Distance to the site's neighbours and change in volume per atom of point defects in crystals that contain indium

For 16 point defects in crystals that contain indium, we calculated the distance to the site's neighbours and change in volume per atom. The calculations used PBEsol and were carried out in GPAW.

```
crystal      crystal structure                      defect  mean distance to neighbours (Å)  change in volume (%)
Al5InN6                     Cm  Pb-doped, cell of 24 atoms                             2.26                   5.2
ScAl2InS6                   R3                      25% Hg                             2.69                   3.6
In3AsP2                   Pmm2  Sn-doped, cell of 24 atoms                             2.74                   2.6
AlGaIn2As4                 R3m  Sn-doped, cell of 32 atoms                             2.67                   2.1
Y2ScIn3N6                   C2                     16.7% C                             2.38                   1.8
Sr2Al7In                  C222                      25% Ba                             3.54                   1.1
In2CdS4                   Ama2  Ge-doped, cell of 28 atoms                             2.39                  -0.3
BaIn2AgIr                 I4mm  Zn-doped, cell of 25 atoms                             2.83                  -0.4
Al2GaIn3As6               P3m1  Mg-doped, cell of 36 atoms                             2.56                  -0.5
In2Pt             antifluorite                    12.5% Mg                             2.75                  -0.7
In5Ni2AuPd2                 Pm                      20% Mg                             2.88                  -1.2
AlGaInSb3                 P3m1  As-doped, cell of 24 atoms                             2.55                  -1.7
InTe                    I4/mcm  Sb-doped, cell of 32 atoms                             3.39                  -2.0
AlInTeC                    R3m                      25% As                             2.44                  -3.7
Ga3In2Sb5                 Imm2                      20% Ge                             2.49                  -4.3
InS                       Pnnm                      25% Cd                             2.69                  -7.8
```

There is no clear link between the distance to the site's neighbours and the change in volume per atom in these crystals. The distance to the site's neighbours of Sn-doped In3AsP2 is 2.74 Å, and that of InS with 25% Cd is 2.69 Å. These are nearly the same. The change in volume per atom, 2.6 % against -7.8 %, is clearly not. The change in volume per atom spans a range from -7.8 % for InS with 25% Cd to 5.2 % for Pb-doped Al5InN6.